Using SIESTA at the RPBE level, I obtained the net spin moments per atom of 6 crystals of space group Fm-3m that contain oxygen, as listed below. I took the crystal structures from earlier relaxations with PBEsol. The column of mean atomic mass needs no calculation, since the formula determines it.

```
crystal    mean atomic mass (u)  net moment per atom (μB)
Ba2MnMoO6                 52.15                      0.37
Sr2RuBiO6                 58.13                      0.30
Sr2FeBiO6                 53.61                      0.30
Sr2RuSnO6                 49.10                      0.20
Sr2NiMoO6                 42.59                      0.20
La2TiCuO6                 48.52                      0.00
```

In this table Ba2MnMoO6 has the largest net spin moment per atom, 0.37 μB, and La2TiCuO6 the smallest, 0.00 μB. Crystals with a larger net spin moment per atom mostly have a higher mean atomic mass as well. I note an exception in Ba2MnMoO6 and Sr2RuBiO6: Ba2MnMoO6 has the larger net spin moment per atom (0.37 μB, against 0.30 μB for Sr2RuBiO6), while its mean atomic mass of 52.15 u is lower than the 58.13 u of Sr2RuBiO6. I cannot tell from these calculations whether every crystal here can actually be made. Some of them are known only on paper.